### Crystals of space group I-4m2 that contain nitrogen: density, mean nearest-neighbour distance and minimum direct gap

So what's in the table: 10 crystals of space group I-4m2 that contain nitrogen, with density, mean nearest-neighbour distance and minimum direct gap for each, worked out using PBE in VASP.

| crystal | density (g/cm³) | mean nearest-neighbour distance (Å) | minimum direct gap (eV) |
|---|---|---|---|
| YAlGa2N4 | 5.8 | 2.04 | 0.377 |
| Ga2InN3 | 6.3 | 2.01 | 0.539 |
| YSc2GaN4 | 5.2 | 2.25 | 0.669 |
| La3Ge2N3O4 | 7.1 | 2.15 | 0.920 |
| ScAl2Ga4InN8 | 5.1 | 1.96 | 1.687 |
| Sc2InN3 | 4.5 | 2.13 | 1.809 |
| La3Si2N3O4 | 6.7 | 2.10 | 1.877 |
| Al2Ga3N5 | 4.9 | 1.94 | 2.298 |
| ScAl2N3 | 3.3 | 1.96 | 2.446 |
| Al2GaN3 | 4.2 | 1.92 | 3.032 |

Crystals with a higher density mostly have a smaller minimum direct gap. It doesn't hold for La3Ge2N3O4 compared with YAlGa2N4. Its density is higher (7.1 g/cm³ against 5.8 g/cm³), yet its minimum direct gap, at 0.920 eV, is larger than that of YAlGa2N4, at 0.377 eV. La3Si2N3O4 and YSc2GaN4 don't follow it either: La3Si2N3O4 has the higher density, 6.7 g/cm³ to 5.2 g/cm³ for YSc2GaN4, but a minimum direct gap of 1.877 eV, which is larger than the 0.669 eV of YSc2GaN4. Averaged over the 4 crystals that contain scandium, density comes to 4.5 g/cm³. For all the others it's 5.8 g/cm³.

PBE usually gives volumes slightly larger than measured, so its densities come out slightly too low.